Crystals of space group I4_1/amd compared by lattice thermal conductivity at 300 K and lattice parameter a

Using Quantum ESPRESSO with PBEsol, we calculated the lattice thermal conductivity at 300 K and lattice parameter a of 7 crystals of space group I4_1/amd. Here are the numbers. The mean atomic mass column is derived from the formula alone and is not part of the computed results.

| crystal | lattice thermal conductivity at 300 K (W/(m K)) | a (Å) | mean atomic mass (u) |
|---|---|---|---|
| GeO2 | 31.31 | 3.7268 | 34.88 |
| HfO2 | 16.02 | 3.9871 | 70.16 |
| ZrO2 | 11.73 | 3.9992 | 41.07 |
| LiGaO2 | 8.77 | 4.0438 | 27.17 |
| Mg2NF | 15.62 | 4.1883 | 20.40 |
| ScInN2 | 11.89 | 4.5809 | 46.95 |
| YInN2 | 8.54 | 4.8290 | 57.94 |

Crystals with a higher lattice thermal conductivity at 300 K tend to have a smaller lattice parameter a, though not in every case. For Mg2NF against ZrO2 it works the other way: the higher lattice thermal conductivity at 300 K belongs to Mg2NF (15.62 W/(m K) against 11.73 W/(m K)), but the lattice parameter a of Mg2NF is larger (4.1883 Å against 3.9992 Å).